# A table of volume per atom and density for crystals that contain potassium

For 12 crystals that contain potassium I computed the volume per atom and density with PET-OMAD-S in UPET. The table gives the results. The mean atomic mass is not a calculated result but follows from the formula.

| crystal | structure | volume per atom (Å³) | density (g/cm³) | mean atomic mass (u) |
|---|---|---|---|---|
| K3Li | Fm-3m | 56.155 | 0.9 | 31 |
| KBiTe2 | R-3m | 36.156 | 5.8 | 126 |
| KNaBr2 | P4/mmm | 31.130 | 3.0 | 55 |
| K3AuGe4 | Pmmn | 29.620 | 4.2 | 76 |
| KS | P-62m | 29.619 | 2.0 | 36 |
| RbKTiCl6 | F-43m | 26.320 | 2.7 | 43 |
| KAg3 | Cu3Au type | 20.859 | 7.2 | 91 |
| KNaH2 | P4/mmm | 18.269 | 1.5 | 16 |
| K6ZnCdH10 | I-42m | 17.538 | 2.2 | 23 |
| K2MoO4 | spinel | 17.267 | 3.3 | 34 |
| K2HfF6 | C2/c | 14.199 | 4.8 | 41 |
| K2GaBO4 | F-43m | 13.496 | 3.4 | 28 |

Of all entries, KAg3 shows the highest density, at 7.2 g/cm³, while the lowest density belongs to K3Li, at 0.9 g/cm³. In general, where the mean atomic mass is higher, the density tends to be higher too. This does not hold for KS and K2GaBO4. With 36 u against 28 u, KS has the higher mean atomic mass, yet its density is lower: 2.0 g/cm³ against 3.4 g/cm³. Although the atoms of KS are heavier than those of K2GaBO4, KS has the lower density. This is because its volume per atom is larger (29.619 Å³ against 13.496 Å³). K3Li likewise does not follow the tendency when compared with K6ZnCdH10. Its mean atomic mass is higher (31 u versus 23 u), but its density is lower (0.9 g/cm³ versus 2.2 g/cm³). The lower density of K3Li comes from the room its atoms occupy. Its volume per atom is 56.155 Å³, compared with 17.538 Å³ for K6ZnCdH10, and this outweighs its heavier atoms.